Computed extinction coefficient at 589 nm, mean nearest-neighbour distance and extinction coefficient at 193 nm for crystals that contain tungsten

For this table we took 12 crystals that contain tungsten and ran r2SCAN calculations in VASP to get their extinction coefficient at 589 nm, mean nearest-neighbour distance and extinction coefficient at 193 nm. Mean atomic mass was taken straight from the formula rather than from the calculations.

```
crystal          extinction coefficient at 589 nm  mean nearest-neighbour distance (Å)  mean atomic mass (u)  extinction coefficient at 193 nm
CaW2O6 (P-31m)                                0.0                               2.0226                  56.0                               0.7
W2Mo4Si3 (C2)                                 2.7                               2.4157                  92.9                               2.6
CaWSe4 (I4_1/a)                               1.4                               2.4495                  90.0                               1.2
CaWS4 (I4_1/a)                                0.6                               2.3255                  58.7                               1.7
CdWSe4 (Pnc2)                                 2.9                               2.5185                 102.0                               1.4
WO2 (Pbca)                                    1.1                               2.0004                  71.9                               1.1
MgW2O6 (P-31m)                                0.5                               1.9935                  54.2                               0.6
SrW2O6 (P-31m)                                0.0                               2.0382                  61.3                               1.0
WSi2 (P6_222)                                 2.2                               2.5620                  80.0                               3.5
BaW2O6 (P-31m)                                0.0                               2.0563                  66.8                               0.9
ZnCdW2Se8 (P2)                                2.9                               2.5007                  98.1                               1.5
ZnWSe4 (Pnc2)                                 3.0                               2.4926                  94.2                               1.5
```

- We saw extinction coefficient at 193 nm follow mean nearest-neighbour distance in the main, so that a larger mean nearest-neighbour distance usually went with a higher extinction coefficient at 193 nm.
- Take CdWSe4 and W2Mo4Si3. CdWSe4 had a larger mean nearest-neighbour distance (2.5185 Å vs. 2.4157 Å) but a lower extinction coefficient at 193 nm (1.4 vs. 2.6), which went against the trend.
- Among the 5 crystals that contain oxygen, the average extinction coefficient at 193 nm was 0.9, against 1.9 among all the others.